We calculated the band gap and effective electron mass of 13 crystals that contain aluminium with mTASK. The calculations were run in VASP 6.6.1, and the results are collected in the table below. All structures were first relaxed with r2SCAN. Only then were the listed properties calculated, with a different method. The mean atomic mass needs no calculation of this kind, since it is fixed by the formula of each crystal.

```
crystal     structure  band gap (eV)  electron mass (mₑ)  mean atomic mass (u)
LiTiAlPd        F-43m           1.21               3.004                    47
AlGa2As2P        P3m1           2.17               0.117                    58
Al2CO           I-42d           2.92               0.351                    20
Al2SeS2          Imm2           2.85               0.414                    39
Mg2TaAlO6       Fm-3m           5.03               0.403                    35
AlAg2BS4          I-4           3.60               0.415                    48
LiZrAlPd        F-43m           1.36               1.088                    58
Al3SbAsP         P3m1           1.54               0.323                    51
Al3B2As2P3        R3m           1.37               0.254                    35
Ca2TaAlO6       Fm-3m           4.93               0.835                    38
Al2InAsP2       I-4m2           2.76               0.341                    51
Mg2AlCuS4       I-42m           3.58               0.403                    33
Al6SbAs4P        P3m1           1.76               0.374                    51
```

The effective electron mass ranges from 0.117 mₑ for AlGa2As2P to 3.004 mₑ for LiTiAlPd. The band gap does not follow the effective electron mass in any clear way across the crystals listed.